Using the unnamed code with HSE06, we calculated the work function and density of states near the Fermi level of 10 films that contain gold. The results are tabulated here. Before the present calculations, each structure was relaxed with r2SCAN.

| crystal | crystal structure | film | work function (eV) | DOS within 0.2 eV of the Fermi level (states/eV per atom) |
|---|---|---|---|---|
| Zr4AgAu(110) | P4/mmm | 4.6 Å | 4.013 | 0.95 |
| Ta8Au(001) | I4/mmm | 6.8 Å | 4.072 | 0.67 |
| AuO(001) | C2/c | 10.2 Å | 5.990 | 0.56 |
| TiAu4(101) | I4/m | 6.7 Å | 4.935 | 0.50 |
| Sc3AuRu2(110) | P4/mmm | 9.2 Å | 3.968 | 0.50 |
| LaCuAuGe2(100) | I-4m2 | 6.4 Å | 3.914 | 0.41 |
| AuPd2Te6(10-10) | P-31m | 12.3 Å | 5.014 | 0.39 |
| Zn5Au(10-10) | P-62m | 4.1 Å | 3.907 | 0.34 |
| SrZnAu5(100) | I-4m2 | 3.6 Å | 4.688 | 0.31 |
| Ag8Au(110) | I4/mmm | 12.2 Å | 4.120 | 0.26 |

Work functions range from 3.907 eV for Zn5Au(10-10) to 5.990 eV for AuO(001). We see no systematic dependence of density of states near the Fermi level on work function here. For Zr4AgAu(110) and Sc3AuRu2(110), the work functions almost coincide at 4.013 eV and 3.968 eV, while the densities of states near the Fermi level are 0.95 states/eV per atom and 0.50 states/eV per atom.